### Calculated net spin moment per atom and density of states near the Fermi level of crystals that contain lutetium

Here we look at 9 crystals that contain lutetium. Their net spin moment per atom and density of states near the Fermi level, as listed below, are results of calculations with PBE, performed in FLEUR MaX-R8.1. It should be mentioned that the crystal structures were taken from an earlier relaxation with PBEsol. The mean atomic mass given in the table is not a result of the calculations. It follows directly from the chemical formula.

| crystal | structure | net moment per atom (μB) | mean atomic mass (u) | DOS within 0.2 eV of the Fermi level (states/eV per atom) |
|---|---|---|---|---|
| DyLuFe4 | F-43m | 0.116 | 93.5 | 1.908 |
| LuMn2 | cubic Laves | 0.147 | 94.9 | 1.320 |
| CaLu2CrO6 | R-3 | 0.200 | 53.8 | 0.536 |
| LuCo2 | cubic Laves | 0.591 | 97.6 | 1.139 |
| LuCo3Ag2 | P6/mmm | 0.684 | 94.6 | 0.829 |
| EuLuCl6 | P-6 | 0.750 | 67.5 | 0.905 |
| LuFe2 | cubic Laves | 0.952 | 95.6 | 0.864 |
| LuFe2Pb2 | I4/mmm | 0.970 | 140.2 | 0.685 |
| LuMnRh2 | Heusler | 1.098 | 108.9 | 0.453 |

Broadly speaking, the net spin moment per atom decreases as the density of states near the Fermi level increases in this set, so that a higher density of states near the Fermi level generally means a smaller net spin moment per atom. The tendency does not hold for every pair. Compare EuLuCl6 and CaLu2CrO6: EuLuCl6 has the higher density of states near the Fermi level (0.905 states/eV per atom against 0.536 states/eV per atom), while its net spin moment per atom is larger (0.750 μB against 0.200 μB). Of the crystals in the table, LuMnRh2 has the largest net spin moment per atom, 1.098 μB, and DyLuFe4 has the smallest, 0.116 μB.